For 8 crystals of space group Cc I calculated the density, lattice parameter c and mean nearest-neighbour distance with r2SCAN+D3(BJ), using the unnamed plane-wave code. The results are in the table below.

| crystal | density (g/cm³) | c (Å) | mean nearest-neighbour distance (Å) |
|---|---|---|---|
| AgHgAsTe3 | 7.212 | 8.39 | 2.6746 |
| AgHgAsS3 | 6.048 | 7.75 | 2.3392 |
| GaIn2AsP2 | 4.977 | 7.06 | 2.4361 |
| ZnSnAsP | 5.118 | 7.02 | 2.4230 |
| InCuSeS | 5.352 | 6.92 | 2.3664 |
| GaCdCuS3 | 4.652 | 6.71 | 2.3017 |
| AgHgAsO3 | 8.103 | 6.48 | 1.9193 |
| AlGaInN3 | 5.788 | 5.25 | 1.9369 |

Of all entries, AgHgAsTe3 has the largest lattice parameter c, at 8.39 Å, and AlGaInN3 has the smallest, at 5.25 Å. Where the lattice parameter c is larger, the mean nearest-neighbour distance is usually larger too. One exception is AgHgAsS3: its lattice parameter c is larger than that of ZnSnAsP (7.75 Å against 7.02 Å), yet its mean nearest-neighbour distance is smaller (2.3392 Å against 2.4230 Å). Of the entries, 5 contain arsenic. Their mean lattice parameter c is 7.34 Å, while the other crystals come to 6.29 Å.